### C-axis phonon-limited electron mobility at 300 K and band gap computed for crystals that contain magnesium

The table lists the c-axis phonon-limited electron mobility at 300 K and band gap of 8 crystals that contain magnesium, calculated with r2SCAN in VASP 6.6.1. For the mobility, the bands were fitted to HSE06 in VASP, and the electron–phonon couplings come from a GGA in Quantum ESPRESSO.

```
crystal,c-axis phonon-limited electron mobility at 300 K (cm²/(V s)),band gap (eV)
MgSe (NiAs type),148,3.11
MgGaInO4 (R3m),210,2.73
MgZnSe2 (R3m),435,2.24
MgZn3O4 (R-3m),298,2.23
MgCdSe2 (P-4m2),370,2.04
BaMg2P2 (I4/mmm),105,1.06
MgMoN2 (P6_3/mmc),0,0.86
MgGeP2 (P-4m2),937,0.57
```

Knowing the c-axis phonon-limited electron mobility at 300 K of a crystal in this table tells little about its band gap. Averaged over the 3 crystals that contain selenium, the band gap is 2.46 eV. For the rest it is 1.49 eV. The band gap is largest for MgSe, at 3.11 eV, and smallest for MgGeP2, at 0.57 eV.